# Crystals of three elements and their calculated formation energy, density and volume per atom

The table lists the formation energy, density and volume per atom of 10 crystals of three elements, calculated with PET-MAD-S 1.6 in UPET. Unlike the other quantities, the mean atomic mass is obtained from the formula rather than from the calculations.

```
crystal              mean atomic mass (u)  formation energy (eV/atom)  density (g/cm³)  volume per atom (Å³)
Al2GaF9 (P-3m1)                        25                     -3.5362              3.3                  12.2
LiScS2 (P-6m2)                         29                     -1.8720              2.3                  20.9
Zr2CS (P6_3/mmc)                       57                     -1.5953              6.0                  15.5
Nb2AlN3 (C2/m)                         42                     -1.2045              7.1                  10.0
MgZnTe2 (P3m1)                         86                     -0.8158              4.6                  31.1
Hf2Al3C4 (P6_3/mmc)                    54                     -0.6569              7.6                  11.7
Al3Ga5As8 (P3m1)                       64                     -0.4966              4.7                  22.9
Sn3TeS2 (P-3m1)                        91                     -0.3542              5.6                  27.1
WMoN2 (P-6m2)                          77                     -0.3292             12.8                  10.0
GePb5C4 (Imm2)                        116                      1.2504              9.1                  21.1
```

With 1.2504 eV/atom, GePb5C4 shows the highest formation energy of the crystals listed, whereas Al2GaF9 shows the lowest formation energy, -3.5362 eV/atom. In most cases, the mean atomic mass is higher where the formation energy is higher. Al3Ga5As8 and MgZnTe2 depart from this tendency. Al3Ga5As8 has the higher formation energy (-0.4966 eV/atom against -0.8158 eV/atom), yet its mean atomic mass (64 u) is lower than that of MgZnTe2 (86 u).